Density and mean nearest-neighbour distance computed for crystals that contain oxygen

Calculated density and mean nearest-neighbour distance of 18 crystals that contain oxygen (PW91+U, VASP 6.6.1). Mean atomic masses follow from the formulas, not from the calculations.

```
crystal           structure  density (g/cm³)  mean atomic mass (u)  mean nearest-neighbour distance (Å)
SiGeO4                 Cmmm              5.1                 27.45                                1.823
TiSiO4                 Cmmm              4.1                 23.32                                1.841
SnSiO4                 Cmmm              5.7                 35.13                                1.853
MgZnSn2O6                R3              6.1                 42.31                                2.041
Ta2Mn2O7              Fd-3m              7.0                 53.07                                2.050
Ta2Cd2O7              Fd-3m              8.0                 63.52                                2.066
Ca2Ta2O7              Fd-3m              6.3                 50.37                                2.069
ZnCdSn2O6                R3              6.8                 51.12                                2.069
CaCuO2               P4/mmm              4.7                 33.91                                2.075
Ta2Hg2O7              Fd-3m              9.7                 79.55                                2.075
SrZnSn2O6                R3              6.2                 48.64                                2.090
Ta2Pb2O7              Fd-3m              9.4                 80.75                                2.105
BaTiO3     cubic perovskite              5.8                 46.64                                2.194
BaMoO3     cubic perovskite              6.9                 56.26                                2.206
LaTiSO2              P4/mmm              5.3                 50.17                                2.259
CaCdO2               P4/mmm              5.1                 46.12                                2.290
LaTiSeO2             P4/mmm              5.9                 59.55                                2.308
LaTiTeO2             P4/mmm              5.9                 69.28                                2.408
```

Density and mean atomic mass tend to rise together. The trend does not hold for ZnCdSn2O6 and LaTiTeO2. ZnCdSn2O6 has the higher density, 6.8 g/cm³ against 5.9 g/cm³, but its mean atomic mass is lower, 51.12 u against 69.28 u. The volume per atom of LaTiTeO2 is 19.43 Å³, against 12.44 Å³ for ZnCdSn2O6. This is why LaTiTeO2 is less dense than ZnCdSn2O6 despite its heavier atoms. Calculations of this kind cannot tell whether each crystal can be made, and some of them exist only on paper.